We calculated the change in volume per atom, density of states near the Fermi level and distance to the site's neighbours of 6 point defects in crystals that contain palladium with HSEsol, using the unnamed code, and collected the results in the table below.

| crystal | crystal structure | defect | change in volume (%) | DOS within 0.4 eV of the Fermi level (states/eV per atom) | mean distance to neighbours (Å) |
|---|---|---|---|---|---|
| Pd2Si | P-62m | Li-doped, cell of 27 atoms | -0.63 | 0.14 | 2.4992 |
| Cu3Pd | Cu3Au type | 16.7% Au | 6.09 | 0.21 | 2.6460 |
| TaPd3 | I4/mmm | Au-doped, cell of 36 atoms | 0.43 | 0.27 | 2.7765 |
| Cu2AuPd6Sn3 | Pmmm | 25% Ga | 1.35 | 0.32 | 2.7977 |
| ScInPdPt | F-43m | Cd-doped, cell of 32 atoms | -0.14 | 0.38 | 2.8226 |
| Pd | fcc | 6.25% Ta | 0.82 | 0.86 | 2.7079 |

There is a tendency for a higher density of states near the Fermi level to come with a larger distance to the site's neighbours, with some exceptions. For Pd with 6.25% Ta against Cu2AuPd6Sn3 with 25% Ga it works the other way: the higher density of states near the Fermi level belongs to Pd with 6.25% Ta (0.86 states/eV per atom against 0.32 states/eV per atom), but the distance to the site's neighbours of Pd with 6.25% Ta is smaller (2.7079 Å against 2.7977 Å). Of all the crystals listed, Cd-doped ScInPdPt has the largest distance to the site's neighbours at 2.8226 Å, while Li-doped Pd2Si has the smallest at 2.4992 Å.